For this exercise we calculated the surface energy and band gap of 17 films with (11-20) faces with r2SCAN, using the unnamed plane-wave code, and collected the results in the table.

| crystal | crystal structure | film | surface energy (J/m²) | band gap (eV) |
|---|---|---|---|---|
| Sb(11-20) | R-3m | 4.4 Å | 0.28 | 0.0 |
| ZnCdSeS(11-20) | R3m | 4.0 Å | 0.28 | 2.7 |
| LiNbO3(11-20) | R3c | 10.4 Å | 1.20 | 3.6 |
| VP(11-20) | NiAs type | 12.4 Å | 2.04 | 0.0 |
| CdS(11-20) | wurtzite | 8.4 Å | 0.42 | 2.3 |
| SiSn2C(11-20) | R3m | 3.8 Å | 0.57 | 0.5 |
| AlNi(11-20) | R-3m | 6.8 Å | 1.92 | 0.0 |
| In5Sb2AsP2(11-20) | R3m | 8.7 Å | 0.46 | 1.2 |
| Ga2BiSb(11-20) | R3m | 9.0 Å | 0.46 | 0.5 |
| Ti2GaC(11-20) | P6_3/mmc | 4.6 Å | 2.50 | 0.0 |
| BaMg2As2(11-20) | P-3m1 | 8.9 Å | 0.74 | 1.7 |
| CuScO2(11-20) | P6_3/mmc | 8.0 Å | 1.23 | 2.5 |
| Al3Ni2(11-20) | P-3m1 | 4.0 Å | 1.87 | 0.0 |
| Mg3ZnO4(11-20) | R-3m | 4.5 Å | 2.39 | 1.2 |
| MoN(11-20) | WC type | 10.0 Å | 2.04 | 0.0 |
| BN(11-20) | wurtzite | 12.8 Å | 2.39 | 4.6 |
| BaHfAs2(11-20) | R-3m | 8.0 Å | 0.75 | 0.5 |

Split the table into the 3 crystals that contain antimony and the rest. The mean surface energy is 0.40 J/m² in the first group and 1.45 J/m² in the second. Knowing the band gap of a crystal here tells us little about its surface energy.